Volume per atom, band gap and density in crystals of three elements from calculations

This table lists the volume per atom, band gap and density of 9 crystals of three elements. The values were calculated with optB88-vdW+U in VASP. The calculations did not produce the mean atomic mass. It was worked out from the formula.

```
crystal	structure	volume per atom (Å³)	band gap (eV)	density (g/cm³)	mean atomic mass (u)
TiNbO4	Cmmm	11.38	0.000	4.98	34.13
Mn3MoO6	R-3	12.11	0.940	4.89	35.68
Mn3WO6	R-3	12.20	1.611	6.05	44.46
PbTiO3	cubic perovskite	12.60	2.248	7.99	60.61
CeSnO4	P4/nmm	12.65	0.606	7.06	53.80
CeSnO4	P4/mmm	12.71	0.398	7.03	53.80
Zn3TeS2	P3m1	22.56	0.349	4.76	64.64
Cd3TeS2	P3m1	28.93	0.000	5.06	88.16
Hg3TeS2	P3m1	29.94	0.000	7.33	132.25
```

The volume per atom and the mean atomic mass seem to rise together. There may be exceptions to this. One exception can be seen when CeSnO4 (P4/mmm) is compared with PbTiO3. CeSnO4 (P4/mmm) has the larger volume per atom, 12.71 Å³ against 12.60 Å³. But its mean atomic mass is lower, 53.80 u against 60.61 u. One element changes down its group in the series Zn3TeS2 22.56 Å³, Cd3TeS2 28.93 Å³, Hg3TeS2 29.94 Å³. Along this series, the volume per atom grows at each step.